We calculated the formation energy and volume per atom of 9 crystals of space group C2/m that contain carbon with r2SCAN. The runs were done in the unnamed plane-wave code. The table shows the results.

```
crystal,formation energy (eV/atom),volume per atom (Å³)
HfTa2NbC4,-0.85,11.44
Ti6C5N,-1.22,10.01
Ti6C5,-1.04,11.10
Nb6C5N,-0.79,11.20
YCN,-0.76,14.18
Nb4V2C3,-0.55,13.11
LaCN,-0.66,17.18
SiGeC,0.38,14.32
ScCN,-0.72,11.66
```

The largest value of the volume per atom is 17.18 Å³, for LaCN. The smallest is 10.01 Å³, for Ti6C5N. Crystals with a larger volume per atom mostly have a higher formation energy. One exception is HfTa2NbC4. It has a larger volume per atom than Nb6C5N (11.44 Å³ against 11.20 Å³), but a lower formation energy (−0.85 eV/atom against −0.79 eV/atom).